# Worked example: elastic constant C11 and volume per atom of crystals that contain oxygen

Below are 13 crystals that contain oxygen. For each one the elastic constant C11 and volume per atom were calculated with rigid-ion Morse, using LAMMPS 22 Jul 2025.

| crystal | structure | C11 (GPa) | volume per atom (Å³) |
|---|---|---|---|
| GeO2 | Fd-3m | 140.12 | 20.80 |
| Ba2SrO3 | P-3m1 | 102.33 | 19.45 |
| Ba2TiO4 | I4/mmm | 149.33 | 15.31 |
| Ba3Zr2TiO9 | P4/mmm | 332.16 | 14.17 |
| CaZn2O3 | P3m1 | 131.58 | 13.75 |
| GdScO3 | P-3m1 | 180.67 | 13.14 |
| MnZnO2 | P3m1 | 155.65 | 12.70 |
| CaZn5O6 | P-4m2 | 196.07 | 12.58 |
| ZrGeO4 | I4_1/amd | 426.70 | 11.81 |
| CaTiO3 | cubic perovskite | 290.38 | 11.39 |
| Zr2FeCuO6 | R3 | 291.24 | 11.36 |
| SrZn3O4 | R-3m | 222.24 | 10.69 |
| MgZnGeSnO6 | R3 | 329.66 | 10.56 |

The elastic constant C11 ranges from 102.33 GPa for Ba2SrO3 to 426.70 GPa for ZrGeO4. Crystals with a larger volume per atom mostly have a lower elastic constant C11.

The trend fails for Ba3Zr2TiO9 and CaZn5O6. Their volume per atom values are 14.17 Å³ and 12.58 Å³. Their elastic constant C11 values are 332.16 GPa and 196.07 GPa. The elastic constant C11 of Ba3Zr2TiO9 is higher, although its volume per atom is larger. On average, the elastic constant C11 is 350.03 GPa for the crystals that contain zirconium, of which there are 3. It is 189.80 GPa for the rest.